The Debye temperature and effective hole mass given below for 10 crystals that contain aluminium come from calculations with PBEsol in the unnamed plane-wave code.

| crystal | structure | elastic Debye temperature (K) | hole mass (mₑ) |
|---|---|---|---|
| AlGa2P3 | I-4m2 | 457.0 | 0.25 |
| MgAlInO4 | R3m | 552.1 | 2.56 |
| Al3GaInAs5 | R3m | 331.1 | 0.16 |
| AlGaCdSe4 | I-4 | 229.5 | 0.31 |
| Li3Al2GaO6 | C2/m | 799.0 | 1.32 |
| AlGaIn2As3P | Cm | 302.7 | 0.09 |
| Al3Ga3AsP5 | Cm | 446.0 | 0.26 |
| GaAlSb2 | I-42d | 267.8 | 0.11 |
| AlFeO3 | R32 | 742.6 | 2.55 |
| GaAlAs2 | P-4m2 | 353.1 | 0.15 |

At one end of the range sits Li3Al2GaO6, whose Debye temperature is 799.0 K, and at the other end sits AlGaCdSe4, with 229.5 K. On the whole, crystals with a larger effective hole mass also tend to have a higher Debye temperature, although the trend is not without exceptions.

A counterexample is AlGaCdSe4, whose effective hole mass (0.31 mₑ) is larger than that of GaAlAs2 (0.15 mₑ) but whose Debye temperature (229.5 K) is lower than the value for GaAlAs2 (353.1 K). The mean Debye temperature is 697.9 K among the 3 crystals that contain oxygen and 341.0 K among those that do not.